# Computed minimum direct gaps of crystals that contain tantalum

Using CP2K at the PBE level, we obtain the minimum direct gaps of 10 crystals that contain tantalum, listed in the table. A relaxation with r2SCAN precedes these calculations and fixes the structures. We take the mean atomic mass directly from the formula, not from the calculations.

| crystal | structure | mean atomic mass (u) | minimum direct gap (eV) |
|---|---|---|---|
| Rb2TaNbO6 | Pmm2 | 54.1 | 2.458 |
| Ta2O5 | Pmm2 | 63.1 | 2.776 |
| TaNb2PO10 | Pm | 39.8 | 1.623 |
| Ta3VO10 | Amm2 | 53.8 | 2.072 |
| YTaO4 | P2/c | 55.6 | 4.469 |
| TaNO | P2_1/c | 70.3 | 2.226 |
| Ta3VO10 | Pm | 53.8 | 1.543 |
| Cs3TaO8 | I-42m | 59.0 | 3.332 |
| ScTaO4 | P2/c | 48.3 | 4.109 |
| TaNbO5 | Pmc2_1 | 50.6 | 2.737 |

We find no clear connection between the minimum direct gap and the mean atomic mass here. The minimum direct gap is largest for YTaO4, at 4.469 eV, and smallest for Ta3VO10 (Pm), at 1.543 eV.